Calculated volume per atom and density for 8 crystals that contain antimony are given in the table. The calculations used LDA as implemented in VASP. Unlike the other columns, the mean atomic mass is taken from the formula rather than from any calculation.

| crystal | structure | volume per atom (Å³) | density (g/cm³) | mean atomic mass (u) |
|---|---|---|---|---|
| GaSb | Immm | 22.19 | 7.17 | 95.74 |
| SbAs | R3m | 24.54 | 6.65 | 98.34 |
| PdSb2 | Pa-3 | 22.03 | 8.79 | 116.65 |
| In2Sb | P6_3/mmc | 25.43 | 7.65 | 117.13 |
| InSb | I-4m2 | 26.04 | 7.54 | 118.29 |
| InSb3 | Fm-3m | 25.31 | 7.88 | 120.03 |
| PbSb | rock salt | 29.89 | 9.14 | 164.48 |
| BiSb | WC type | 21.41 | 12.83 | 165.37 |

Comparing the mean atomic mass with the volume per atom across the table, no consistent relation emerges. PbSb and BiSb have nearly the same mean atomic mass (164.48 u and 165.37 u), but clearly different volumes per atom (29.89 Å³ and 21.41 Å³). The volume per atom ranges from 21.41 Å³ for BiSb to 29.89 Å³ for PbSb.